The following table contains 9 crystals of space group P4/mmm. For each, the mean nearest-neighbour distance and longitudinal speed of sound were computed with PBEsol in Quantum ESPRESSO.

| crystal | mean nearest-neighbour distance (Å) | longitudinal speed of sound (km/s) |
|---|---|---|
| Zr2HfTiN4 | 2.23 | 7.651 |
| CaCdF4 | 2.34 | 5.497 |
| NbAlCo2 | 2.49 | 6.600 |
| Al2NiOs | 2.54 | 6.124 |
| NbCo2Ir | 2.61 | 6.187 |
| Ti2AlRu | 2.68 | 6.079 |
| TiTaW2 | 2.75 | 4.591 |
| Mg4SiPb | 2.81 | 4.768 |
| Tl2BrCl | 3.33 | 2.389 |

In general, the mean nearest-neighbour distance is smaller where the longitudinal speed of sound is higher, with some exceptions. One departure from the trend concerns NbCo2Ir and CaCdF4. With a longitudinal speed of sound of 6.187 km/s, NbCo2Ir lies above CaCdF4 at 5.497 km/s, but its mean nearest-neighbour distance, 2.61 Å, is larger than that of CaCdF4, 2.34 Å. Of the crystals in the table, Tl2BrCl has the largest mean nearest-neighbour distance at 3.33 Å, and Zr2HfTiN4 the smallest at 2.23 Å.